Mean nearest-neighbour distance and Debye temperature of crystals of the Cu3Au type

Listed: 16 crystals of the Cu3Au type, with their mean nearest-neighbour distance and Debye temperature from PBEsol calculations in VASP.

```
crystal  mean nearest-neighbour distance (Å)  elastic Debye temperature (K)
Mg3Hg                                  3.080                          226.1
LuAl3                                  2.945                          429.8
Ni3Ru                                  2.507                          485.1
NiPt3                                  2.703                          316.8
Li3Hg                                  2.890                          205.6
Zn3Au                                  2.745                          205.5
MnCo3                                  2.429                          630.2
Al3Rh                                  2.718                          430.8
Cd3Au                                  3.005                          133.7
Pd3Pb                                  2.855                          268.7
MnPt3                                  2.738                          326.5
InPt3                                  2.824                          272.1
Ni3Cu                                  2.465                          471.8
HfZn3                                  2.810                          296.1
CoAg3                                  2.784                          251.9
LaGe3                                  3.096                          304.9
```

The mean nearest-neighbour distance tends to be smaller where the Debye temperature is higher. An exception: the Debye temperature of LaGe3 is higher than that of Zn3Au (304.9 K against 205.5 K), but its mean nearest-neighbour distance is larger (3.096 Å against 2.745 Å). The largest mean nearest-neighbour distance belongs to LaGe3, at 3.096 Å. The smallest belongs to MnCo3, at 2.429 Å.